**Project table of films with (001) faces with ionisation energy and band gap**

For this entry we calculated the ionisation energy and band gap of 7 films with (001) faces, using rSCAN as implemented in VASP. Keep in mind that the geometries were taken from an r2SCAN relaxation done beforehand.

| crystal | crystal structure | film | ionisation energy (eV) | band gap (eV) |
|---|---|---|---|---|
| SrH2(001) | Pnma | 10.8 Å | 4.630 | 3.45 |
| InCl(001) | Cmcm | 9.0 Å | 5.453 | 2.15 |
| CsK2I3(001) | – | 12 Å, K at the surface | 5.965 | 4.07 |
| BaWO4(001) | I4_1/a | 12.5 Å | 7.277 | 4.98 |
| NaH(001) | rock salt | 12.0 Å | 4.464 | 3.69 |
| KHgSe(001) | C2/m | 7.2 Å | 3.543 | 1.16 |
| CaCl2(001) | Pnnm | 10.3 Å | 7.129 | 5.67 |

On the whole, the ionisation energy goes up as the band gap goes up. Expect some exceptions. For NaH(001) and InCl(001) the rule breaks down. The band gap is 3.69 eV for NaH(001) and 2.15 eV for InCl(001), while the ionisation energy is 4.464 eV for NaH(001) and 5.453 eV for InCl(001), so the ionisation energy of NaH(001) is lower. The highest ionisation energy belongs to BaWO4(001), with 7.277 eV, and the lowest ionisation energy to KHgSe(001), with 3.543 eV.